Computed values of Poisson's ratio and Young's modulus for crystals with the cubic perovskite structure

Calculated values of Poisson's ratio and Young's modulus are given below for 8 crystals with the cubic perovskite structure. All were obtained with PET-MAD-S 1.6+D3(BJ) using UPET.

| crystal | Poisson's ratio | Young's modulus (GPa) |
|---|---|---|
| SrTiO3 | 0.23 | 290.28 |
| SrHfO3 | 0.24 | 267.67 |
| SrZrO3 | 0.25 | 239.94 |
| RbCaF3 | 0.29 | 70.62 |
| NaCdF3 | 0.35 | 59.82 |
| CsSnCl3 | 0.32 | 27.57 |
| CsSnBr3 | 0.31 | 25.98 |
| CsSnI3 | 0.28 | 21.85 |

Crystals with a higher Young's modulus tend to have a lower Poisson's ratio. This tendency is not followed by NaCdF3 and CsSnI3. Although NaCdF3 has the higher Young's modulus (59.82 GPa against 21.85 GPa), its Poisson's ratio is higher (0.35 against 0.28).